Computed minimum direct gap and effective hole mass for crystals that contain scandium

The minimum direct gap and effective hole mass in this table rest on calculations with PBEsol in SIESTA and cover 20 crystals that contain scandium. The calculations use crystal structures relaxed beforehand with another method, PBE.

| crystal | minimum direct gap (eV) | hole mass (mₑ) |
|---|---|---|
| ScAl2BAs4 (P3m1) | 0.31 | 0.37 |
| ScAl2BP4 (P3m1) | 0.80 | 0.50 |
| YScAl2N4 (Pmm2) | 0.84 | 0.41 |
| YScAlN3 (Imm2) | 1.08 | 0.38 |
| YSc3InN5 (R3m) | 1.29 | 0.40 |
| Sc4GaN5 (R-3m) | 1.30 | 0.64 |
| Sc4InN5 (R-3m) | 1.37 | 0.39 |
| Sc3InBN5 (R3m) | 1.52 | 0.62 |
| Sc3Al3In2N8 (Pm) | 1.78 | 0.66 |
| ScGaSnO5 (P2/m) | 1.87 | 5.16 |
| ScGa5N6 (P3m1) | 1.88 | 0.53 |
| ScAlO3 (cubic perovskite) | 2.27 | 0.65 |
| Sc4Ga3BN8 (Pm) | 2.30 | 2.55 |
| ScNbPb2O6 (Amm2) | 2.77 | 0.62 |
| ScInSi2O7 (C2) | 3.33 | 2.51 |
| Sc3InO6 (Cm) | 3.40 | 2.60 |
| ScTaO4 (P2_1/c) | 3.59 | 1.86 |
| LaScAl2O6 (P-3m1) | 3.75 | 1.65 |
| ScAl3O6 (Cm) | 4.20 | 2.32 |
| ScAlO3 (R3c) | 4.73 | 1.11 |

A larger effective hole mass generally goes along with a larger minimum direct gap in this table, although the trend is not strict. ScGaSnO5 runs against this trend. Its effective hole mass is larger than that of ScAlO3 (R3c) (5.16 mₑ against 1.11 mₑ), yet its minimum direct gap is smaller (1.87 eV against 4.73 eV).

Among the crystals that contain oxygen, 9 in number, the minimum direct gap averages 3.32 eV. Among the rest it averages 1.32 eV. The minimum direct gap ranges from 0.31 eV for ScAl2BAs4 to 4.73 eV for ScAlO3 (R3c).